Calculated distance to the site's neighbours, density of states near the Fermi level and change in volume per atom for point defects in crystals that contain aluminium

This table covers 10 point defects in crystals that contain aluminium. Listed are distance to the site's neighbours, density of states near the Fermi level and change in volume per atom, calculated at the r2SCAN level with the unnamed code.

| crystal | crystal structure | defect | mean distance to neighbours (Å) | DOS within 0.4 eV of the Fermi level (states/eV per atom) | change in volume (%) |
|---|---|---|---|---|---|
| TiAlMo2C2 | P6_3/mmc | 25% V | 2.0228 | 0.43 | −1.52 |
| AlRu | CsCl type | Co-doped, cell of 32 atoms | 2.5542 | 0.73 | −0.78 |
| AlInIr6 | P4/mmm | Co-doped, cell of 32 atoms | 2.7715 | 0.92 | −0.44 |
| TaNb3Al12 | P2/m | Ga-doped, cell of 32 atoms | 2.8210 | 0.15 | 0.01 |
| Al2Pd | antifluorite | 12.5% Pt | 2.5515 | 0.38 | 0.03 |
| Al | fcc | 3.7% Ta | 2.8001 | 0.41 | 0.45 |
| Al3Pt2 | P-3m1 | Sn-doped, cell of 45 atoms | 2.8857 | 0.17 | 1.04 |
| Al2Cu | I4/mcm | 6.25% Cd | 2.6743 | 0.32 | 2.04 |
| AlB2 | P6/mmm | P-doped, cell of 72 atoms | 1.8572 | 0.13 | 2.50 |
| AlNi | CsCl type | In-doped, cell of 32 atoms | 2.6653 | 0.37 | 3.66 |

The largest distance to the site's neighbours in the table belongs to Sn-doped Al3Pt2 at 2.8857 Å, the smallest to P-doped AlB2 at 1.8572 Å. In this table, distance to the site's neighbours and density of states near the Fermi level show no clear relation.